In this example, SIESTA and vdW-DF-C09 were used to calculate the band gap and effective electron mass for 10 crystals that contain magnesium, and the results are collected in the table below. As a preparation step, all crystal structures were relaxed with r2SCAN.

```
crystal,band gap (eV),electron mass (mₑ)
Mg3Hf2O7 (Cmc2_1),4.52,0.41
MgZnSiGeO6 (Cc),3.28,0.38
Mg3ZnSi2Ge2O12 (P1),3.13,0.39
MgZn3Si2Ge2O12 (P1),3.07,0.37
MgZn3S4 (Pm),2.49,0.19
MgZnSe2 (P3m1),1.79,0.14
MgCd3S4 (Pm),1.60,0.16
MgZn7O8 (Cm),1.15,0.18
MgZnCdO3 (Cmc2_1),0.97,0.20
MgHg3S4 (Pm),0.43,0.06
```

One trend stands out: when the effective electron mass is larger, the band gap is in most cases larger too. Looking closely, MgZnCdO3 and MgZnSe2 do not fit the pattern. The effective electron mass is 0.20 mₑ for MgZnCdO3 and 0.14 mₑ for MgZnSe2, while the band gap is 0.97 eV for MgZnCdO3 and 1.79 eV for MgZnSe2, so the band gap of MgZnCdO3 is smaller. Consider the series MgZn3S4 0.19 mₑ, MgCd3S4 0.16 mₑ, MgHg3S4 0.06 mₑ. From one crystal to the next, a single element is replaced by the one below it in the same group, and each time the effective electron mass decreases.